The volume per atom, elastic constant C44 and formation energy shown in the table for 11 crystals of space group P4mm are not measured but computed, using MACE-MPA-0 as implemented in MACE.

| crystal | volume per atom (Å³) | C44 (GPa) | formation energy (eV/atom) |
|---|---|---|---|
| Co3NiPtRu5 | 12.917 | 171.35 | 0.172 |
| Al3CoNiRu | 12.463 | 111.52 | -0.646 |
| CeB5C | 9.515 | 80.63 | -0.441 |
| Ti7Al4Ru3 | 15.658 | 78.93 | -0.497 |
| ScZr3Al12 | 17.212 | 76.34 | -0.459 |
| NbAlNiRu | 14.293 | 69.51 | -0.440 |
| TiTaNbRu3 | 15.598 | 42.11 | -0.443 |
| ZrTaNbRu3 | 16.733 | 36.77 | -0.379 |
| HfTaNbRu3 | 16.433 | 34.21 | -0.432 |
| Ta4PBr | 19.753 | 17.65 | -0.299 |
| CeCu2BiSe2O2 | 17.763 | 15.39 | -1.366 |

Of all the crystals in the table, Co3NiPtRu5 has the highest elastic constant C44, at 171.35 GPa, whereas CeCu2BiSe2O2 has the lowest elastic constant C44, at 15.39 GPa. A general trend links the two properties, in that a larger volume per atom usually comes with a lower elastic constant C44. A counterexample is provided by Co3NiPtRu5, whose volume per atom of 12.917 Å³ is larger than the 9.515 Å³ of CeB5C, while its elastic constant C44 (171.35 GPa) is nevertheless higher than the 80.63 GPa of CeB5C.